Band gap and minimum optical phonon frequency for crystals of three elements

This table collects calculated band gap and minimum optical phonon frequency for 10 crystals of three elements, obtained with HISS+SOC as implemented in the unnamed code.

| crystal | band gap (eV) | min. optical phonon at Γ (cm⁻¹) |
|---|---|---|
| MgP2O6 (C2/m) | 8.59 | -306.23 |
| MgSb2O6 (C2/m) | 4.57 | -72.50 |
| SrW2O6 (C2/m) | 3.08 | 114.33 |
| BaW2O6 (C2/m) | 3.00 | 85.24 |
| GaCuS2 (I-42d) | 2.88 | 84.96 |
| CuBSe2 (I-42d) | 2.71 | 80.18 |
| MgBi2O6 (C2/m) | 2.62 | -143.45 |
| MgGeP2 (I-42d) | 2.35 | 123.26 |
| BaW2S6 (C2/m) | 1.58 | 31.75 |
| BaW2Se6 (C2/m) | 1.25 | 16.60 |

Between minimum optical phonon frequency and band gap, the table shows no evident trend. By convention, the table gives imaginary frequencies with a minus sign. Any negative entry signals that the structure is not stable in its present form.